# Tin-doped crystals compared by substitution energy, change in volume per atom and distance to the site's neighbours

Given: the substitution energy, change in volume per atom and distance to the site's neighbours of 12 tin-doped crystals, as calculated with MACE-MPA-0+D3(BJ) in MACE 0.3.16.

\begin{tabular}{lrrrrr}
\hline
crystal & crystal structure & defect & substitution energy (eV) & change in volume (\%) & mean distance to neighbours (Å) \\
\hline
Ga4In2AsP5 & Cm & Sn-doped, cell of 24 atoms & 0.38 & -0.608 & 2.5352 \\
BiI & C2/m & Sn-doped, cell of 24 atoms & 0.51 & 0.174 & 3.0702 \\
Al3SbAs2 & P3m1 & Sn-doped, cell of 24 atoms & 0.79 & 0.277 & 2.6332 \\
GaAlAs2 & P3m1 & Sn-doped, cell of 48 atoms & 0.68 & 0.463 & 2.6027 \\
Al3As2P & I-4m2 & Sn-doped, cell of 30 atoms & 0.71 & 0.511 & 2.6022 \\
Ga4As3P & P3m1 & Sn-doped, cell of 32 atoms & 0.74 & 1.021 & 2.5660 \\
PbTiO3 & P4mm & Sn-doped, cell of 40 atoms & -0.01 & 1.131 & 2.6366 \\
Al6As3P2N & P31m & Sn-doped, cell of 36 atoms & 1.24 & 1.451 & 2.2081 \\
Al2GaInN4 & I-4 & Sn-doped, cell of 32 atoms & 3.25 & 2.820 & 2.0751 \\
ZnAl2O4 & spinel & Sn-doped, cell of 28 atoms & 4.76 & 2.999 & 2.0794 \\
LiZnPS4 & I-4 & Sn-doped, cell of 35 atoms & 0.50 & 3.030 & 2.3929 \\
AlGaH6 & Imma & Sn-doped, cell of 32 atoms & 1.72 & 5.933 & 1.8693 \\
\hline
\end{tabular}

Of these, Sn-doped ZnAl2O4 has the highest substitution energy (4.76 eV) and Sn-doped PbTiO3 the lowest substitution energy (-0.01 eV). As a tendency, the substitution energy is lower where the distance to the site's neighbours is larger. An exception: Sn-doped Al3SbAs2 has a larger distance to the site's neighbours than Sn-doped LiZnPS4 (2.6332 Å against 2.3929 Å), and still its substitution energy of 0.79 eV is higher than that of Sn-doped LiZnPS4, 0.50 eV. Those that contain aluminium, 7 in all, average 1.88 eV in substitution energy. The remaining crystals average 0.42 eV.